The values in this table come from rev-vdW-DF2 calculations in VASP and cover the volume per atom and density of 10 crystals of space group Pmm2. The mean atomic mass column derives from the formula of each crystal, not from the calculations.

```
crystal     mean atomic mass (u)  volume per atom (Å³)  density (g/cm³)
GaB3PN3                    21.89                 11.79             3.08
B5Sb3N8                    33.21                 13.21             4.18
Cr2SCl2O                   37.16                 18.14             3.40
Cr2SeCl2O                  44.98                 18.57             4.02
Nb3MoS8                    52.60                 18.98             4.60
Mo3SnS8                    55.25                 19.11             4.80
HfMnBr2O2                  70.87                 20.29             5.80
TiNbW2Se8                  95.02                 21.22             7.43
TiPtMo2Te8                121.30                 25.80             7.81
Pb6Te3Se2S                151.33                 31.42             8.00
```

A higher mean atomic mass tends to go with a higher density in this table. Counter to this tendency, the density of Cr2SCl2O (3.40 g/cm³) is lower than that of B5Sb3N8 (4.18 g/cm³), even though the mean atomic mass of Cr2SCl2O is higher (37.16 u vs 33.21 u). Cr2SCl2O is less dense than B5Sb3N8 even though its atoms are heavier on average. They occupy more space (18.14 Å³ per atom against 13.21 Å³), and that explains the result. The 3 crystals that contain selenium have a mean density of 6.48 g/cm³, the others a mean of 4.81 g/cm³.